Change in volume per atom and maximum atomic spin moment across point defects in crystals that contain nickel

Below are calculated change in volume per atom and maximum atomic spin moment for 6 point defects in crystals that contain nickel. Method: PBE, program: unnamed code.

| crystal | crystal structure | defect | change in volume (%) | max. spin moment of an atom (μB) |
|---|---|---|---|---|
| Fe2Ni2CuAu | Pm | 25% Zn | −1.868 | 2.66 |
| CrNiTe2 | P-3m1 | 16.7% Sb | −0.939 | 2.89 |
| Fe4Ni3Pt | Cmmm | Ir-doped, cell of 32 atoms | −0.388 | 2.74 |
| Fe2Ni5 | Immm | 4% Co | 0.010 | 2.71 |
| Fe2CoNi2 | Cm | 25% Mn | 1.104 | 2.94 |
| MnFe2Ni9 | Cmmm | Pt-doped, cell of 24 atoms | 2.168 | 3.30 |

Maximum atomic spin moment and change in volume per atom tend to move together here. The crystals with a larger maximum atomic spin moment mostly show a larger change in volume per atom. This does not hold for CrNiTe2 with 16.7% Sb and Fe2Ni5 with 4% Co, though: the maximum atomic spin moment of CrNiTe2 with 16.7% Sb is larger (2.89 μB compared with 2.71 μB), yet its change in volume per atom is smaller than that of Fe2Ni5 with 4% Co (−0.939 % compared with 0.010 %). The largest maximum atomic spin moment belongs to Pt-doped MnFe2Ni9 (3.30 μB), the smallest to Fe2Ni2CuAu with 25% Zn (2.66 μB).